# Density of states near the Fermi level, distance to the site's neighbours and change in volume per atom of hafnium-doped crystals

For 13 hafnium-doped crystals, I calculated density of states near the Fermi level, distance to the site's neighbours and change in volume per atom with r2SCAN in VASP 6.6.1, and the table collects them.

<table>
<tr><th>crystal</th><th>crystal structure</th><th>defect</th><th>DOS within 0.4 eV of the Fermi level (states/eV per atom)</th><th>mean distance to neighbours (Å)</th><th>change in volume (%)</th></tr>
<tr><td>Ti</td><td>hcp</td><td>Hf-doped, cell of 36 atoms</td><td>1.15</td><td>2.947</td><td>0.840</td></tr>
<tr><td>Ir</td><td>fcc</td><td>Hf-doped, cell of 27 atoms</td><td>0.87</td><td>2.728</td><td>1.110</td></tr>
<tr><td>YOs2</td><td>P6_3/mmc</td><td>Hf-doped, cell of 36 atoms</td><td>0.86</td><td>3.121</td><td>−0.628</td></tr>
<tr><td>TiCo6W</td><td>P4/mmm</td><td>Hf-doped, cell of 32 atoms</td><td>0.83</td><td>2.569</td><td>1.240</td></tr>
<tr><td>Sc8CN3</td><td>R-3m</td><td>Hf-doped, cell of 24 atoms</td><td>0.59</td><td>2.187</td><td>−0.428</td></tr>
<tr><td>VB2</td><td>P6/mmm</td><td>Hf-doped, cell of 24 atoms</td><td>0.38</td><td>2.367</td><td>3.784</td></tr>
<tr><td>ZrNb2CN2</td><td>Immm</td><td>Hf-doped, cell of 30 atoms</td><td>0.35</td><td>2.240</td><td>−0.292</td></tr>
<tr><td>Zr2TaNbN4</td><td>Pmm2</td><td>Hf-doped, cell of 32 atoms</td><td>0.33</td><td>2.235</td><td>0.521</td></tr>
<tr><td>ZrTiCN</td><td>R3m</td><td>Hf-doped, cell of 28 atoms</td><td>0.29</td><td>2.258</td><td>−0.343</td></tr>
<tr><td>Ta2NbSi6</td><td>C222</td><td>Hf-doped, cell of 36 atoms</td><td>0.28</td><td>2.728</td><td>0.660</td></tr>
<tr><td>TaSi2</td><td>P6_422</td><td>Hf-doped, cell of 27 atoms</td><td>0.27</td><td>2.730</td><td>1.042</td></tr>
<tr><td>ZrTiSi4</td><td>Amm2</td><td>Hf-doped, cell of 30 atoms</td><td>0.25</td><td>2.737</td><td>1.360</td></tr>
<tr><td>ZrTiC2</td><td>R-3m</td><td>Hf-doped, cell of 28 atoms</td><td>0.14</td><td>2.295</td><td>−0.383</td></tr>
</table>

For Hf-doped ZrTiC2 the density of states near the Fermi level is 0.14 states/eV per atom, the lowest in the set, whereas Hf-doped Ti reaches 1.15 states/eV per atom, the highest. For these crystals, knowing the distance to the site's neighbours tells you little about the density of states near the Fermi level.